# Computed densities of states near the Fermi level across crystals of space group P3m1

For this table we calculated the densities of states near the Fermi level of 8 crystals of space group P3m1, using RPBE+D3 as implemented in GPAW. We started from structures that had been relaxed with PBEsol. Mean atomic masses are taken from the formulas and are not part of the calculated output.

| crystal | mean atomic mass (u) | DOS within 0.2 eV of the Fermi level (states/eV per atom) |
|---|---|---|
| Hg2AsBr | 139.0 | 0.14 |
| GaInSbN | 80.1 | 0.20 |
| InBSb2 | 92.3 | 0.24 |
| AlAuSe2 | 95.5 | 0.22 |
| CdCuO2 | 52.0 | 0.60 |
| InAuSe2 | 117.4 | 0.18 |
| InAuSb2 | 138.8 | 0.54 |
| GaInAsN | 68.4 | 0.10 |

Knowing the density of states near the Fermi level of a crystal here tells you little about its mean atomic mass. The density of states near the Fermi level spans from 0.10 states/eV per atom for GaInAsN up to 0.60 states/eV per atom for CdCuO2.